UPET was used with PET-MAD-S 1.6 to calculate the density and volume per atom of the 6 crystals that contain bismuth tabulated below. The mean atomic mass is not a calculated result. It follows directly from the chemical formula.

| crystal | structure | density (g/cm³) | volume per atom (Å³) | mean atomic mass (u) |
|---|---|---|---|---|
| Sn3Bi2 | Pn-3m | 6.697 | 38.4 | 154.82 |
| LiInBiCl | P-6m2 | 4.614 | 32.9 | 91.55 |
| LiTl2Bi | Heusler | 8.964 | 28.9 | 156.17 |
| HfPdBi | I4mm | 12.437 | 22.0 | 164.63 |
| TaBiSe4 | Cmmm | 6.963 | 28.1 | 117.64 |
| Cs2K2Ag2BiSb | Pm | 4.691 | 39.4 | 111.31 |

As a rule, though not without exception, a higher mean atomic mass is accompanied by a higher density in this set. Sn3Bi2 and TaBiSe4 go against this tendency. The mean atomic mass of Sn3Bi2 is higher (154.82 u compared with 117.64 u), but its density, at 6.697 g/cm³, is lower than the 6.963 g/cm³ of TaBiSe4. With 38.4 Å³ per atom against 28.1 Å³, Sn3Bi2 is the less dense crystal, even though its atoms are heavier than those of TaBiSe4. HfPdBi has the highest density of all entries, at 12.437 g/cm³. At the other end is LiInBiCl, with 4.614 g/cm³.